**Single layers that contain sulfur and their effective electron mass, effective hole mass and mean nearest-neighbour distance**

The table contains 9 single layers that contain sulfur. For each crystal it shows the effective electron mass, effective hole mass and mean nearest-neighbour distance, calculated with optB88-vdW in CP2K.

| crystal | electron mass (mₑ) | hole mass (mₑ) | mean nearest-neighbour distance (Å) |
|---|---|---|---|
| Pb8Se5S3 | 0.150 | 0.2 | 2.788 |
| PbS | 0.172 | 0.2 | 2.703 |
| W2Se3S | 0.372 | 0.5 | 2.492 |
| Pb8SeS7 | 0.168 | 0.2 | 2.719 |
| Pb2SeS | 0.156 | 0.2 | 2.770 |
| Ge5Sn3Se5S3 | 0.381 | 0.4 | 2.594 |
| Ge5Pb3Se5S3 | 0.478 | 0.3 | 2.615 |
| HfSeS | 0.321 | 0.2 | 2.587 |
| Hf3Se5S | 0.362 | 0.2 | 2.624 |

The largest effective electron mass in the table belongs to Ge5Pb3Se5S3 (0.478 mₑ), and the smallest to Pb8Se5S3 (0.150 mₑ). As a rule of thumb for this table, the larger the effective electron mass, the smaller the mean nearest-neighbour distance. Not every pair of crystals follows it. Compare Ge5Pb3Se5S3 and W2Se3S. Ge5Pb3Se5S3 has the larger effective electron mass, 0.478 mₑ against 0.372 mₑ. Its mean nearest-neighbour distance, however, is larger: 2.615 Å against 2.492 Å. Split the table in two groups. The 5 crystals that contain lead have a mean effective electron mass of 0.225 mₑ, and all others have a mean of 0.359 mₑ.